Table of surface energy and mean nearest-neighbour distance, films with (001) faces that contain tungsten

The table below lists the surface energy and mean nearest-neighbour distance of 15 films with (001) faces that contain tungsten, calculated with PET-OMat-S in UPET 0.3.1.

| crystal | crystal structure | film | surface energy (J/m²) | mean nearest-neighbour distance (Å) |
|---|---|---|---|---|
| ZnWO4(001) | P2/c | 9.9 Å | 1.04 | 1.880 |
| Rh2WO6(001) | P4_2/mnm | 13.5 Å | 1.44 | 1.953 |
| Cr2WSi6(001) | C222 | 19.2 Å | 1.62 | 2.459 |
| WSiGe(001) | Cmcm | 7.0 Å | 1.70 | 2.582 |
| W2MoSi6(001) | C222 | 6.6 Å | 1.82 | 2.556 |
| RuWO4(001) | P-42_1m | 17.0 Å | 1.86 | 1.949 |
| WP(001) | Pnma | 6.2 Å | 2.02 | 2.461 |
| CoWP(001) | Pnma | 13.4 Å | 2.31 | 2.261 |
| IrW(001) | Pmma | 9.6 Å | 2.46 | 2.708 |
| WMo2(001) | Fmmm | 20.2 Å | 2.80 | 2.708 |
| TaW2Mo(001) | C2/c | 6.8 Å | 2.96 | 2.700 |
| WMo(001) | Imma | 13.5 Å | 2.99 | 2.692 |
| ReW2(001) | Fmmm | 19.8 Å | 3.15 | 2.694 |
| W3Mo2(001) | C2/m | 5.0 Å | 3.18 | 2.606 |
| W2Mo(001) | I4/mmm | 9.5 Å | 3.88 | 2.651 |

On the whole, the mean nearest-neighbour distance is larger where the surface energy is higher, though the tendency is not strict. The tendency does not hold for W3Mo2(001) and IrW(001). Although the surface energy of W3Mo2(001) is higher (3.18 J/m², compared with 2.46 J/m²), its mean nearest-neighbour distance of 2.606 Å is smaller than the 2.708 Å of IrW(001).